For 8 crystals of three elements, the minimum direct gap, density, mean nearest-neighbour distance and minimum optical phonon frequency come from calculations with rVV10 in the unnamed plane-wave code. The table collects them.

\begin{tabular}{lrrrr}
\hline
crystal & minimum direct gap (eV) & density (g/cm³) & mean nearest-neighbour distance (Å) & min. optical phonon at Γ (cm⁻¹) \\
\hline
W4Te7Se (P3m1) & 0.565 & 9.116 & 2.738 & 14.1 \\
Sc2Ge2S5 (P-3m1) & 1.079 & 3.409 & 2.629 & -43.8 \\
WMoSe4 (P-6m2) & 1.179 & 7.719 & 2.572 & 22.4 \\
Ga2Ge2O5 (P-3m1) & 0.800 & 5.514 & 2.157 & -158.9 \\
InBN2 (Pmma) & 0.161 & 4.842 & 1.613 & -162.9 \\
H5C9Cl (P-1) & 1.140 & 1.601 & 1.217 & 25.9 \\
CdH6C2 (P2\_1/c) & 3.608 & 2.550 & 1.215 & 26.1 \\
H9C11O (P-1) & 1.984 & 1.381 & 1.148 & 39.7 \\
\hline
\end{tabular}

Crystals with a higher density mostly have a larger mean nearest-neighbour distance as well. Ga2Ge2O5 and Sc2Ge2S5 break the tendency. With 5.514 g/cm³, Ga2Ge2O5 has a higher density than Sc2Ge2S5, which has 3.409 g/cm³. Yet the mean nearest-neighbour distance of Ga2Ge2O5, 2.157 Å, is smaller than that of Sc2Ge2S5, 2.629 Å. The largest mean nearest-neighbour distance belongs to W4Te7Se, at 2.738 Å. The smallest belongs to H9C11O, at 1.148 Å.

Some phonon frequencies in the table may be negative. These are imaginary frequencies, and they mean the structure is not stable in this form.